Table of band gap and electron affinity for films with (100) faces

The table below gives the band gap and electron affinity of 11 films with (100) faces, calculated with PBE in SIESTA. The structures used here had already been relaxed with another method, PBEsol.

```
crystal          crystal structure    film  band gap (eV)  electron affinity (eV)
WO3(100)                    P4/ncc  13.2 Å          1.024                     7.4
GaInO3(100)                   C2/m   6.3 Å          1.971                     4.7
CdCu2GeSe4(100)              I-42m  11.5 Å          0.732                     4.7
AlGa2P3(100)                  Imm2   7.7 Å          1.265                     4.1
Zn5Te2S3(100)                   C2  17.8 Å          1.263                     4.0
MgHg2Te2S(100)                Imm2   6.7 Å          0.938                     3.9
ZnCd2S3(100)                    C2   6.0 Å          2.265                     3.7
LiGaSeS(100)                Pmn2_1   9.7 Å          2.089                     3.5
K2PtH4(100)                 I4/mmm  14.2 Å          2.493                     2.2
NaMgF3(100)                   Pnma  11.0 Å          5.974                     1.9
K5Br2Cl3(100)                 Immm   9.0 Å          4.538                     0.9
```

If we sort the table by band gap, NaMgF3(100) comes out on top with 5.974 eV and CdCu2GeSe4(100) at the bottom with 0.732 eV. A larger band gap usually goes with a smaller electron affinity in this table. This is a tendency, and it has exceptions. A counterexample is GaInO3(100), which has a larger band gap than MgHg2Te2S(100) (1.971 eV against 0.938 eV) and still an electron affinity that is larger (4.7 eV against 3.9 eV).